A comparison of band gaps in crystals of three elements

For this report, 13 crystals of three elements were studied. Their band gaps, as calculated with Hartree–Fock in the unnamed code, are shown in the table. The column with the mean atomic mass follows from the formula alone and is not a calculated result.

```json
[
  {"crystal": "KMgF3", "structure": "cubic perovskite", "mean atomic mass (u)": 24.08, "band gap (eV)": 19.8},
  {"crystal": "SrMgF4", "structure": "Cmc2_1", "mean atomic mass (u)": 31.32, "band gap (eV)": 18.9},
  {"crystal": "CaZnF4", "structure": "I4_1/a", "mean atomic mass (u)": 30.24, "band gap (eV)": 18.0},
  {"crystal": "RbZnF3", "structure": "cubic perovskite", "mean atomic mass (u)": 41.57, "band gap (eV)": 17.2},
  {"crystal": "KZnF3", "structure": "cubic perovskite", "mean atomic mass (u)": 32.29, "band gap (eV)": 17.2},
  {"crystal": "ZnAl2O4", "structure": "spinel", "mean atomic mass (u)": 26.19, "band gap (eV)": 15.2},
  {"crystal": "MgO2H2", "structure": "P-3m1", "mean atomic mass (u)": 11.66, "band gap (eV)": 14.3},
  {"crystal": "BaZrO3", "structure": "cubic perovskite", "mean atomic mass (u)": 55.31, "band gap (eV)": 13.2},
  {"crystal": "LaAlO3", "structure": "cubic perovskite", "mean atomic mass (u)": 42.78, "band gap (eV)": 13.0},
  {"crystal": "BaSnO3", "structure": "cubic perovskite", "mean atomic mass (u)": 60.81, "band gap (eV)": 11.5},
  {"crystal": "Cs2HfI6", "structure": "Fm-3m", "mean atomic mass (u)": 133.97, "band gap (eV)": 9.3},
  {"crystal": "CsPbBr3", "structure": "cubic perovskite", "mean atomic mass (u)": 115.96, "band gap (eV)": 7.0},
  {"crystal": "CsPbI3", "structure": "cubic perovskite", "mean atomic mass (u)": 144.16, "band gap (eV)": 6.3}
]
```

Looking at the band gap, the two ends of the range are KMgF3 with 19.8 eV and CsPbI3 with 6.3 eV. The mean atomic mass and the band gap tend to move in opposite directions, so a higher mean atomic mass usually comes with a smaller band gap. SrMgF4 and MgO2H2 go against this tendency. SrMgF4 has the higher mean atomic mass of the two (31.32 u against 11.66 u), but its band gap (18.9 eV) is larger than that of MgO2H2 (14.3 eV). For the crystals that contain caesium, 3 in total, the mean band gap is 7.5 eV. For the rest it is 15.8 eV.